# Formation energy, minimum optical phonon frequency and Debye temperature across crystals that contain zinc

This table holds calculated values of the formation energy, minimum optical phonon frequency and Debye temperature for 12 crystals that contain zinc. The calculations were done in MACE at the MACE-MPA-0+D3(BJ) level.

| crystal | structure | formation energy (eV/atom) | min. optical phonon at Γ (cm⁻¹) | elastic Debye temperature (K) |
|---|---|---|---|---|
| Zn2CdTe3 | Cmc2_1 | -0.373 | 32.8 | 185.8 |
| Zn4Si3GeSb8 | P-4 | 0.087 | 38.4 | 204.8 |
| ZnSnSbP | I2_12_12_1 | -0.035 | 50.1 | 216.8 |
| Zn2BrN | Pnma | -0.492 | -41.8 | 253.6 |
| ZnCdPbO4 | Pmma | -1.282 | 46.9 | 308.4 |
| ZnO | wurtzite | -1.575 | 91.2 | 386.7 |
| Zn4SiGeO8 | I-4 | -1.962 | 87.9 | 412.0 |
| ZnSiO3 | Amm2 | -2.335 | 72.0 | 498.9 |
| Zn2Al3GaO8 | Cm | -2.504 | 105.9 | 581.4 |
| Ca3ZnO4 | Pm-3m | -2.755 | -116.0 | 616.6 |
| MgSc4ZnO8 | F-43m | -3.309 | 112.0 | 622.9 |
| ScZnAlO4 | Imma | -2.920 | 124.9 | 644.4 |

Among these crystals, ScZnAlO4 has the highest Debye temperature, at 644.4 K, and Zn2CdTe3 the lowest Debye temperature, at 185.8 K. There is a general tendency for the Debye temperature to be lower in crystals whose formation energy is higher. Not every pair follows this. Although Zn4Si3GeSb8 has a higher formation energy than Zn2CdTe3 (0.087 eV/atom against -0.373 eV/atom), its Debye temperature is higher (204.8 K against 185.8 K). In the table of phonon frequencies, a negative entry stands for an imaginary frequency. Such a value tells us that the structure is not stable in this form.